## Results for crystals that contain yttrium: minimum direct gap and formation energy

Each of the 14 crystals that contain yttrium in the table has its minimum direct gap and formation energy listed, as calculated with r2SCAN+rVV10 in the unnamed plane-wave code.

```
crystal    structure  minimum direct gap (eV)  formation energy (eV/atom)
Y2Si2O7         C2/m                      5.4                      -3.557
Y2HfSiO7          Cm                      5.2                      -3.642
LaY3O6          P3m1                      4.8                      -3.830
Y2Cl3F3        P-6m2                      4.7                      -3.194
Y2SiSnO7          Cm                      4.5                      -3.115
LaYNb2O8          C2                      4.3                      -3.485
LaYGa2O6       I-42m                      4.1                      -3.006
YIn3O6            R3                      2.7                      -2.379
YAl2N3         P-3m1                      1.8                      -1.425
YSc2In2N5       Imm2                      1.4                      -1.270
NaY2CuS4        Cmcm                      1.2                      -1.949
Y6AlN7          C2/m                      1.1                      -1.820
YPbPI2         P-6m2                      1.1                      -0.759
YSc4N5          Immm                      0.9                      -2.183
```

Crystals with a larger minimum direct gap mostly have a lower formation energy. YSc2In2N5 and YSc4N5 go against this. The minimum direct gap is 1.4 eV for YSc2In2N5 and 0.9 eV for YSc4N5, while the formation energy is -1.270 eV/atom for YSc2In2N5 and -2.183 eV/atom for YSc4N5, so YSc2In2N5 has the higher formation energy despite its larger minimum direct gap.